Table of volume per atom and minimum optical phonon frequency: crystals that contain hafnium

Listed below are 19 crystals that contain hafnium together with their volume per atom and minimum optical phonon frequency. The values come from MACE-MPA-0 calculations performed in MACE 0.3.16.

| crystal | structure | volume per atom (Å³) | min. optical phonon at Γ (cm⁻¹) |
|---|---|---|---|
| HfTiGeO6 | P3m1 | 9.849 | -29.32 |
| HfSi2N3 | I4/mmm | 10.535 | -389.78 |
| HfTi2MoO8 | P422 | 10.609 | -65.76 |
| HfSn3O8 | R-3 | 11.510 | -113.46 |
| HfTi2NbO8 | C2/m | 11.684 | -123.69 |
| ZrHf3N4 | Pmmm | 11.801 | 88.27 |
| Hf4CO3 | Pmmm | 11.999 | -103.54 |
| HfV2SiC2 | P3m1 | 12.048 | 102.74 |
| ZrHf3C3O | Pmmm | 12.462 | 107.52 |
| HfWSn2O8 | Pmmm | 12.685 | 65.40 |
| ZrHf2Ge3N8 | P1 | 12.726 | 70.57 |
| Y2HfNbO7 | Cm | 13.802 | -35.21 |
| Ba3HfTi2O9 | Amm2 | 13.851 | -248.77 |
| ZrHf2Pb3O9 | Pm | 14.828 | -39.73 |
| HfNiSi | half-Heusler | 15.979 | 205.72 |
| HfSi2SnC2 | P3m1 | 16.231 | -70.46 |
| HfSeO | half-Heusler | 17.580 | 116.42 |
| Hf2SiGe | Pmmm | 18.455 | 44.47 |
| HfWO5 | I4mm | 19.966 | -130.92 |

The minimum optical phonon frequency is highest for HfNiSi and lowest for HfSi2N3, with values of 205.72 cm⁻¹ and -389.78 cm⁻¹ respectively. Within this table, knowing the volume per atom of a crystal gives little indication of its minimum optical phonon frequency.

In the table of phonon frequencies, negative values denote imaginary frequencies. Where these appear, the structure is not stable in the form given. These results do not indicate whether every crystal listed can be made. Some of them exist only on paper.